**The densities of states near the Fermi level of crystals that contain arsenic compared**

The densities of states near the Fermi level of 18 crystals that contain arsenic were calculated with WC in GPAW 26.7.0, and the results are collected in the following table. The calculations were done on structures relaxed beforehand with a separate method, r2SCAN. The mean atomic mass is simply obtained from the formula of each crystal, not from the calculations.

\begin{tabular}{lrr}
\hline
crystal & DOS within 0.2 eV of the Fermi level (states/eV per atom) & mean atomic mass (u) \\
\hline
WAs (I4\_1md) & 0.647 & 129.4 \\
SrHg2As2 (P-3m1) & 0.078 & 127.7 \\
Ga2InBi2As (I-4m2) & 0.124 & 124.5 \\
AlGa3Bi3As (Pmm2) & 0.067 & 117.3 \\
CsAsTe2 (P4/mbm) & 0.717 & 115.8 \\
WAs2 (Cmc2\_1) & 0.214 & 111.2 \\
WAs2 (C2/m) & 0.393 & 111.2 \\
NaAuAs (P6\_3/mmc) & 0.559 & 98.3 \\
KAsTe2 (P4/mbm) & 0.698 & 92.3 \\
SrPd2As2 (I4/mmm) & 0.396 & 90.1 \\
CoPtAsP (Pmm2) & 0.626 & 90.0 \\
YAs (rock salt) & 0.114 & 81.9 \\
NiAs2 (Pnnm) & 0.392 & 69.5 \\
GaBSbAs (Pmm2) & 0.049 & 69.3 \\
GaInAsN (P3m1) & 0.102 & 68.4 \\
Zn3AlAs2P (P-6m2) & 0.340 & 57.7 \\
CoNiAsP (Pmm2) & 0.599 & 55.9 \\
Al3AsP2 (P-3m1) & 0.304 & 36.3 \\
\hline
\end{tabular}

Sorting the crystals by mean atomic mass leaves the density of states near the Fermi level scattered, so within this table the two are not clearly related. A similar mean atomic mass does not guarantee a similar density of states near the Fermi level. For WAs and SrHg2As2 the mean atomic mass is 129.4 u and 127.7 u, but the density of states near the Fermi level is 0.647 states/eV per atom and 0.078 states/eV per atom.